The table lists the change in volume per atom and distance to the site's neighbours of 17 point defects in crystals that contain ruthenium, which we calculate with PET-MAD-S 1.6 in UPET.

| crystal | crystal structure | defect | change in volume (%) | mean distance to neighbours (Å) |
|---|---|---|---|---|
| Ti4AlRu5 | P4/mmm | 25% Hf | 3.464 | 2.8999 |
| ScRu3C | Pm-3m | 25% Hf | 0.203 | 2.8521 |
| Zr2FeRuSe2 | R3m | 25% As | 0.339 | 2.7961 |
| Ti2TaNbRu4 | P4/mmm | 25% Hf | 2.039 | 2.7602 |
| Al2CuRu | P4/mmm | Ga-doped, cell of 32 atoms | 0.088 | 2.7498 |
| Rh2Ru5 | C2/m | Au-doped, cell of 35 atoms | 0.766 | 2.7400 |
| Nb2Co3Ru3 | P-4m2 | 8.33% Au | 0.686 | 2.7221 |
| CuRu3 | P-6m2 | 11.1% Ag | 1.090 | 2.7153 |
| PdRuSi4 | R-3m | As-doped, cell of 24 atoms | 1.101 | 2.7113 |
| PtRu5 | P-6m2 | Cu-doped, +1.5% biaxial strain in the (0001) plane, cell of 24 atoms | -0.329 | 2.7094 |
| Ru | hcp | 4.17% Cu, +1.6% biaxial strain in the (0001) plane | -0.245 | 2.6904 |
| Ga4Ru3 | C2/m | 6.67% Ag, −0.5% biaxial strain in the (100) plane | 2.150 | 2.6904 |
| TaNbRu2 | P4/mmm | W-doped, cell of 32 atoms | -0.490 | 2.6815 |
| ThRu2Ge2 | I4/mmm | Bi-doped, cell of 25 atoms | 2.646 | 2.6774 |
| Al6Cu2Ru | Cmmm | 4.17% Pb | 1.855 | 2.6378 |
| Al3CuIr2Ru2 | I-4m2 | 16.7% Ge | 0.157 | 2.5634 |
| BaRuO3 | P6_3/mmc | Cl-doped, cell of 30 atoms | 3.789 | 2.4385 |

In this table the distance to the site's neighbours and the change in volume per atom show no clear relation. Close values of the distance to the site's neighbours (2.6904 Å for Ga4Ru3 with 6.67% Ag, 2.6815 Å for W-doped TaNbRu2) do not bring close values of the change in volume per atom, which are 2.150 % and -0.490 %.